Below are band gap and mean nearest-neighbour distance of 14 crystals of four elements. None of the values is measured. They were computed in the unnamed plane-wave code with r2SCAN. The mean atomic mass is not a calculated result. It follows from the formula.

| crystal | structure | band gap (eV) | mean atomic mass (u) | mean nearest-neighbour distance (Å) |
|---|---|---|---|---|
| SrCdOsO4 | I4mm | 0.0 | 64.89 | 2.0701 |
| Hf2Ge2PI | P4mm | 0.0 | 110.02 | 2.7226 |
| HfTi2CN2 | Imm2 | 0.0 | 52.37 | 2.1465 |
| Al2Ga4PN5 | P3m1 | 0.0 | 36.16 | 1.9564 |
| InCuAgPd | F-43m | 0.0 | 98.16 | 2.7505 |
| HfW2MoO8 | P2/m | 0.0 | 64.18 | 1.9744 |
| CuAgPdSn | R3m | 0.0 | 99.14 | 2.6642 |
| GaIn7Sb7P | Cm | 0.0 | 109.80 | 2.7236 |
| InNiAu2Sn2 | Immm | 0.0 | 134.15 | 2.7586 |
| Si4Ge2SnC | P3m1 | 0.0 | 48.54 | 2.3064 |
| ScGa2InSe6 | P-3m1 | 0.0 | 77.30 | 2.5677 |
| TiVSi2Ge2 | F222 | 0.0 | 50.04 | 2.5365 |
| Mg4SiSn3N8 | P3m1 | 0.2 | 37.09 | 1.9384 |
| YScAlN3 | Cc | 2.6 | 33.81 | 1.9862 |

No crystal here exceeds InNiAu2Sn2 in mean nearest-neighbour distance, at 2.7586 Å. None falls below Mg4SiSn3N8, at 1.9384 Å. The mean atomic mass and the mean nearest-neighbour distance tend to rise together. Crystals with a higher mean atomic mass mostly have a larger mean nearest-neighbour distance. The trend fails for SrCdOsO4 and TiVSi2Ge2. By mean atomic mass, SrCdOsO4 is ahead: 64.89 u against 50.04 u. By mean nearest-neighbour distance, the result is smaller for SrCdOsO4: 2.0701 Å against 2.5365 Å.